Table of work function and density of states near the Fermi level for films with (010) faces that contain germanium

Here we look at 11 films with (010) faces that contain germanium. Their work function and density of states near the Fermi level were calculated with PBE in CP2K 2026.2 and are given in the table. The crystal structures had been relaxed with PBEsol before these calculations.

| crystal | crystal structure | film | work function (eV) | DOS within 0.2 eV of the Fermi level (states/eV per atom) |
|---|---|---|---|---|
| Nb2GeS(010) | Imm2 | 3.5 Å | 4.71 | 0.822 |
| TiNbGe2(010) | Cmmm | 9.4 Å | 3.87 | 0.665 |
| CoNiSiGe(010) | Pmn2_1 | 15.8 Å | 4.78 | 0.655 |
| W2MoSi5Ge(010) | Cm | 9.1 Å | 4.48 | 0.521 |
| IrRuGe2(010) | Pmn2_1 | 17.6 Å | 4.77 | 0.477 |
| ZrGe2(010) | Cmcm | 7.4 Å | 4.05 | 0.452 |
| NiPt5SiGe3(010) | Amm2 | 5.2 Å | 5.06 | 0.440 |
| Ni2SiGe(010) | P2_1/m | 6.7 Å | 4.72 | 0.427 |
| NiPtSiGe(010) | Pmc2_1 | 17.7 Å | 4.78 | 0.409 |
| W3Si4Ge2(010) | Fmm2 | 20.6 Å | 4.29 | 0.402 |
| Si2Ge3Pb(010) | Imm2 | 18.3 Å | 4.41 | 0.170 |

Of the crystals in the table, Nb2GeS(010) has the highest density of states near the Fermi level, at 0.822 states/eV per atom, and Si2Ge3Pb(010) has the lowest density of states near the Fermi level, at 0.170 states/eV per atom. For these crystals, the density of states near the Fermi level and the work function seem to vary independently of each other. The 7 crystals that contain silicon have a mean density of states near the Fermi level of 0.432 states/eV per atom, the others one of 0.604 states/eV per atom. TiNbGe2(010) and CoNiSiGe(010) have nearly the same density of states near the Fermi level (0.665 states/eV per atom and 0.655 states/eV per atom) but clearly different work functions: 3.87 eV and 4.78 eV.